### Crystals that contain zinc, with density and volume per atom

Calculated density and volume per atom are tabulated for 8 crystals that contain zinc. Calculations were done with PBE in VASP. The mean atomic mass column is fixed by composition and is not a result of the calculations.

```
crystal,density (g/cm³),volume per atom (Å³),mean atomic mass (u)
ZnCu (P6_3/mmc),7.8,13.76,64
ZnTe3O (P4mm),5.4,28.67,93
La2Zn5Si (Cmcm),6.4,20.67,79
ZnAu (P2_13),13.3,16.42,131
Zr2Zn2N (P-3m1),6.6,16.42,65
ZnS (P4/mmm),5.0,16.29,49
Zn3F (P-6m2),6.3,14.09,54
Zn3CdPt (Pm-3m),7.3,23.04,101
```

Where the mean atomic mass is higher, the volume per atom is usually larger as well. Compare ZnCu (mean atomic mass 64 u, volume per atom 13.76 Å³) with ZnS (mean atomic mass 49 u, volume per atom 16.29 Å³). ZnCu has the higher mean atomic mass, yet the smaller volume per atom. The tendency is also broken by ZnAu and ZnTe3O. The mean atomic mass of ZnAu is higher than that of ZnTe3O (131 u compared with 93 u), yet ZnAu shows a smaller volume per atom (16.42 Å³ compared with 28.67 Å³). The volume per atom ranges from 13.76 Å³ for ZnCu to 28.67 Å³ for ZnTe3O.